## Computed maximum atomic spin moments for crystals of space group P4/mmm

I calculated the maximum atomic spin moments of 17 crystals of space group P4/mmm with r2SCAN in VASP and list the results in the table below. The geometries come from an earlier relaxation with PBEsol, not from the method used for the properties. Note on the mass column: these values follow from the formulas and were not computed.

| crystal | max. spin moment of an atom (μB) | mean atomic mass (u) |
|---|---|---|
| BaRu3Pb2O9 | 1.5 | 66.60 |
| La2AlFeO6 | 2.2 | 45.66 |
| Mn2GaCo4Si | 3.2 | 55.43 |
| Al6CoPtRh4 | 0.6 | 68.96 |
| FePt3 | 3.5 | 160.27 |
| CoNiPd6 | 2.2 | 94.52 |
| Fe5CoNiPt | 3.0 | 73.99 |
| MnZn4Ni3 | 3.4 | 61.57 |
| CoPd | 2.1 | 82.68 |
| Mn2Ni5Pt | 3.6 | 74.80 |
| CoNi2Pt3 | 2.1 | 126.93 |
| MnCoNi6 | 3.6 | 58.25 |
| NdBi2BrO4 | 2.7 | 88.26 |
| Eu2ZnCd | 6.5 | 120.43 |
| CoNiCu4Ag2 | 1.9 | 73.44 |
| Fe9CoPd2 | 3.0 | 64.53 |
| Y2AlRuO6 | 0.8 | 40.19 |

- I find the largest maximum atomic spin moment for Eu2ZnCd and the smallest for Al6CoPtRh4, at 6.5 μB and 0.6 μB respectively.
- No consistent trend links the maximum atomic spin moment to the mean atomic mass among these crystals.
- The mean maximum atomic spin moment is 1.2 μB for the 3 crystals that contain aluminium and 3.0 μB for those that do not.